For 9 films that contain titanium, the table gives the ionisation energy, mean nearest-neighbour distance and minimum direct gap, as calculated with PBE in Quantum ESPRESSO.

```
crystal,crystal structure,film,ionisation energy (eV),mean nearest-neighbour distance (Å),minimum direct gap (eV)
TiGeO4(100),P-42_1m,6.8 Å,7.95,1.859,2.4
TiWO4(001),P2_1/c,9.9 Å,4.87,1.890,0.5
TiO2(110),rutile,9.9 Å,7.36,1.899,1.4
TiSiC2(10-10),P6_3mc,14.0 Å,4.80,1.910,0.5
HfTiO4(001),P2/c,5.1 Å,6.10,1.925,2.9
ZrTiPb2O6(010),Amm2,16.1 Å,5.30,2.031,2.6
RbNaTiF6(110),F-43m,12.0 Å,8.33,2.040,4.4
Sr2HfTiO6(100),I4/m,8.5 Å,6.03,2.057,2.9
Sr2ZrTiO6(100),I4/m,8.5 Å,5.95,2.060,2.9
```

Minimum direct gap and mean nearest-neighbour distance mostly rise together: a larger minimum direct gap usually means a larger mean nearest-neighbour distance. This does not hold for TiGeO4(100) and TiSiC2(10-10). The minimum direct gap of TiGeO4(100), 2.4 eV, exceeds the 0.5 eV of TiSiC2(10-10), but the mean nearest-neighbour distance of TiGeO4(100) is smaller: 1.859 Å against 1.910 Å. Another exception follows from the values. Minimum direct gap: RbNaTiF6(110) 4.4 eV, Sr2ZrTiO6(100) 2.9 eV. Mean nearest-neighbour distance: RbNaTiF6(110) 2.040 Å, Sr2ZrTiO6(100) 2.060 Å. Thus RbNaTiF6(110) has the larger minimum direct gap of the two, while its mean nearest-neighbour distance is smaller. The largest mean nearest-neighbour distance belongs to Sr2ZrTiO6(100), at 2.060 Å. The smallest belongs to TiGeO4(100), at 1.859 Å.